**Crystals of space group I-4m2: elastic constant C13 and elastic constant C33**

For each of 15 crystals of space group I-4m2, the table shows the elastic constant C13 and elastic constant C33. These figures were computed with PET-MAD-S 1.6, using UPET.

| crystal | C13 (GPa) | C33 (GPa) |
|---|---|---|
| NbInSi2O8 | 157 | 473.68 |
| VInSi2O8 | 147 | 450.57 |
| Y2ScInN4 | 109 | 321.78 |
| Si3GeC2 | 109 | 294.53 |
| ZrBN2Cl | 96 | 319.13 |
| AlCuAg2 | 95 | 129.50 |
| Be2Cd3Se4S | 49 | 94.29 |
| MgCuPCl | 46 | 44.68 |
| GaIn2As3 | 44 | 86.42 |
| ZnCd2Se3 | 44 | 71.01 |
| VWO4 | 43 | 309.87 |
| Hg5TeSe4 | 40 | 51.26 |
| MgGaIn | 39 | 41.66 |
| TaWO4 | 39 | 274.48 |
| KAlF4 | 15 | 35.87 |

As a rule here, the elastic constant C13 is higher in crystals whose elastic constant C33 is higher. Compare TaWO4 with MgCuPCl. With 274.48 GPa against 44.68 GPa, TaWO4 has the higher elastic constant C33. Its elastic constant C13, however, is lower, at 39 GPa against 46 GPa. The 3 crystals that contain silicon have a mean elastic constant C13 of 138 GPa. For the others, the mean is 55 GPa.